## A comparison of defect formation energy, maximum shift of a host atom and outward shift of the neighbours in point defects in crystals that contain hafnium

For each of 10 point defects in crystals that contain hafnium, the defect formation energy, maximum shift of a host atom and outward shift of the neighbours given in the table were obtained from PET-MAD-S 1.6 calculations carried out with UPET 0.3.1.

| crystal | crystal structure | defect | defect formation energy (eV) | max. shift of a host atom (Å) | mean outward shift of neighbours (Å) |
|---|---|---|---|---|---|
| ZrHfAl4C5 | R3m | Hf-on-Al antisite (site 2 of 4), cell of 33 atoms | −0.25 | 0.14 | 0.089 |
| HfTiN2 | P4/mmm | Ti-on-Hf antisite, cell of 32 atoms | −0.21 | 0.07 | −0.025 |
| HfGa2Ag | P4/mmm | Hf-on-Ag antisite, cell of 32 atoms | 0.00 | 0.08 | 0.042 |
| Hf2TiC3 | P-3m1 | Ti-on-Hf antisite, cell of 24 atoms | 0.29 | 0.05 | −0.047 |
| Zr4HfSe10 | R-3m | Se vacancy (site 2 of 5), cell of 44 atoms | 0.31 | 0.46 | 0.039 |
| Hf2NbC3 | I4/mmm | Nb-on-Hf antisite, cell of 30 atoms | 0.83 | 0.03 | −0.026 |
| MgHf | R-3m | Mg vacancy, cell of 31 atoms | 1.84 | 0.04 | −0.017 |
| HfRh3 | Cu3Au type | Rh vacancy, cell of 31 atoms | 2.31 | 0.04 | −0.006 |
| Hf2TiN3 | I4/mmm | N vacancy (next to 5 Hf and 1 Ti), cell of 29 atoms | 3.45 | 0.04 | −0.007 |
| ZrHfC2 | P4/mmm | Zr vacancy, cell of 31 atoms | 9.01 | 0.09 | 0.083 |

The largest maximum shift of a host atom in the table belongs to the Se vacancy in Zr4HfSe10, with 0.46 Å. At the other end of the range lies the Nb-on-Hf antisite in Hf2NbC3, with 0.03 Å. For most pairs of crystals in the table, the one with the larger maximum shift of a host atom also has the larger outward shift of the neighbours. One departure from the trend concerns the Ti-on-Hf antisite in HfTiN2 and the Rh vacancy in HfRh3. With 0.07 Å against 0.04 Å, the Ti-on-Hf antisite in HfTiN2 has the larger maximum shift of a host atom, but its outward shift of the neighbours (−0.025 Å) is smaller than that of the Rh vacancy in HfRh3 (−0.006 Å). Crystals that contain zirconium, 3 in number, show a mean maximum shift of a host atom of 0.23 Å, while the others show 0.05 Å. The defects considered carry no charge. Their energies are stated for atoms exchanged with the pure elements.